Crystals of space group P4/mmm: Fermi velocity, density, volume per atom and density of states near the Fermi level

We calculate the Fermi velocity, density, volume per atom and density of states near the Fermi level of 6 crystals of space group P4/mmm with rVV10 in VASP, and the following table reports the results.

```
crystal  mean Fermi velocity (×10⁵ m/s)  density (g/cm³)  volume per atom (Å³)  DOS within 0.2 eV of the Fermi level (states/eV per atom)
HfNbN2                              8.0             10.8                  11.5                                                      0.464
ZrNbN2                              7.9              7.5                  11.7                                                      0.477
TiNbN2                              7.4              6.7                  10.5                                                      0.500
CdSnS2                              6.8              5.3                  23.3                                                      0.181
CdPbSe2                             5.7              7.2                  27.5                                                      0.194
FeSi2                               2.2              4.9                  12.7                                                      0.397
```

On the whole, the density grows with the Fermi velocity, although the trend admits exceptions. Compare TiNbN2 with CdPbSe2. The Fermi velocity of TiNbN2 is higher (7.4 ×10⁵ m/s against 5.7 ×10⁵ m/s), while its density is lower (6.7 g/cm³ against 7.2 g/cm³). The Fermi velocity hardly separates HfNbN2 from ZrNbN2 (8.0 ×10⁵ m/s against 7.9 ×10⁵ m/s), but the density does: 10.8 g/cm³ for HfNbN2, 7.5 g/cm³ for ZrNbN2. In the series TiNbN2 6.7 g/cm³, ZrNbN2 7.5 g/cm³, HfNbN2 10.8 g/cm³, one element descends its group and the density climbs with every substitution.